Listed below are 9 point defects in crystals that contain boron. For each, the substitution energy, distance to the site's neighbours, change in volume per atom and density of states near the Fermi level were calculated with r2SCAN, using the unnamed code.

```
crystal	crystal structure	defect	substitution energy (eV)	mean distance to neighbours (Å)	change in volume (%)	DOS within 0.4 eV of the Fermi level (states/eV per atom)
UReB4	Cmmm	Nb-doped, cell of 24 atoms	1.4	2.7521	-2.13	0.56
Mo3B2	P4/mbm	Nb-doped, cell of 30 atoms	-0.3	2.6416	0.63	0.49
TiB2	P6/mmm	Zr-doped, cell of 54 atoms	0.7	2.4273	1.31	0.13
TaB2	P6/mmm	V-doped, cell of 24 atoms	-0.2	2.3933	-1.54	0.31
MoB2	R-3m	W-doped, cell of 24 atoms	0.3	2.3370	0.01	0.28
FeCo3B4	Pm	Cu-doped, cell of 32 atoms	1.1	2.1736	0.71	0.37
RuB2	Pmmn	Al-doped, cell of 24 atoms	1.9	2.1255	4.68	0.25
AlB2	P6/mmm	Ga-doped, cell of 72 atoms	3.5	1.9633	2.52	0.12
ScB2	P6/mmm	C-doped, cell of 24 atoms	0.5	1.7700	-1.55	0.27
```

The change in volume per atom mostly falls as the density of states near the Fermi level rises. Crystals with a higher density of states near the Fermi level usually show a smaller change in volume per atom. Nb-doped Mo3B2 and C-doped ScB2 go against this tendency. Nb-doped Mo3B2 has the higher density of states near the Fermi level of the two (0.49 states/eV per atom against 0.27 states/eV per atom). Yet its change in volume per atom is larger (0.63 % against -1.55 %). Only neutral defects are considered. Their energies assume exchange of atoms with the pure elements.